## The mean nearest-neighbour distance and surface energy of films that contain lithium

This table collects the mean nearest-neighbour distance and surface energy of 9 films that contain lithium. Each value was calculated in UPET 0.3.1 with PET-MAD-S 1.6+D3(BJ).

| crystal | crystal structure | film | mean nearest-neighbour distance (Å) | surface energy (J/m²) |
|---|---|---|---|---|
| Li2TiF6(001) | P4_2/mnm | 4.5 Å | 1.87 | 0.5 |
| LiI(110) | rock salt | 8.4 Å | 2.77 | 0.3 |
| LiBeAs(100) | P4/nmm | 11.3 Å | 2.36 | 0.9 |
| Na3Li3I2Cl4(110) | P2/m | 10.4 Å | 2.47 | 0.4 |
| Li2S(111) | antifluorite | 9.9 Å | 2.42 | 0.6 |
| Li2Te(111) | antifluorite | 3.7 Å | 2.72 | 0.4 |
| CaLi2SiO4(100) | I-42m | 7.6 Å | 1.78 | 1.4 |
| CsLiTeO4(100) | I-4 | 9.1 Å | 1.99 | 0.4 |
| Li5AlO4(010) | Pmmn | 6.4 Å | 1.80 | 1.4 |

The largest mean nearest-neighbour distance in the table belongs to LiI(110) (2.77 Å), the smallest to CaLi2SiO4(100) (1.78 Å). For most pairs of crystals, the one with the higher surface energy has the smaller mean nearest-neighbour distance. The trend does not hold for LiBeAs(100) and Li2TiF6(001). Although the surface energy of LiBeAs(100) is higher, at 0.9 J/m² compared with 0.5 J/m², its mean nearest-neighbour distance is larger: 2.36 Å against 1.87 Å.